Computed distance to the site's neighbours and change in volume per atom for a set of point defects in crystals that contain carbon

Below are 10 point defects in crystals that contain carbon. For each one, UPET 0.3.1 calculations at the PET-OMat-S level give the distance to the site's neighbours and change in volume per atom shown.

| crystal | crystal structure | defect | mean distance to neighbours (Å) | change in volume (%) |
|---|---|---|---|---|
| Si6SnC7 | R3m | 14.3% P | 2.2432 | 8.4 |
| Ti3NbAl2C2 | P3m1 | 12.5% Ge | 2.3635 | 3.9 |
| CuBC4N4 | P-43m | Se-doped, cell of 40 atoms | 1.6530 | 3.7 |
| NbSiC2 | P3m1 | 11.1% Bi | 2.3611 | 3.6 |
| Nb4Al2CN | P-3m1 | 6.25% Sb | 2.6721 | 1.8 |
| Ta3AlC2 | P6_3/mmc | 25% Cd | 3.1073 | 1.5 |
| Zr2CS | P6_3/mmc | Se-doped, cell of 32 atoms | 2.7433 | 0.9 |
| K2PtC2 | P-3m1 | Au-doped, cell of 30 atoms | 1.9908 | 0.2 |
| Zr5Ga2C3 | R-3m | Ta-doped, cell of 30 atoms | 2.3193 | -1.1 |
| MgNi3C | Pm-3m | 25% Li | 2.6641 | -1.2 |

Si6SnC7 with 14.3% P has the largest change in volume per atom in the table, 8.4 %, and MgNi3C with 25% Li has the smallest, -1.2 %. Knowing the distance to the site's neighbours of a crystal here tells you little about its change in volume per atom. Ti3NbAl2C2 with 12.5% Ge (2.3635 Å) and Ta-doped Zr5Ga2C3 (2.3193 Å) hardly differ in distance to the site's neighbours. Their change in volume per atom values, 3.9 % and -1.1 %, differ clearly.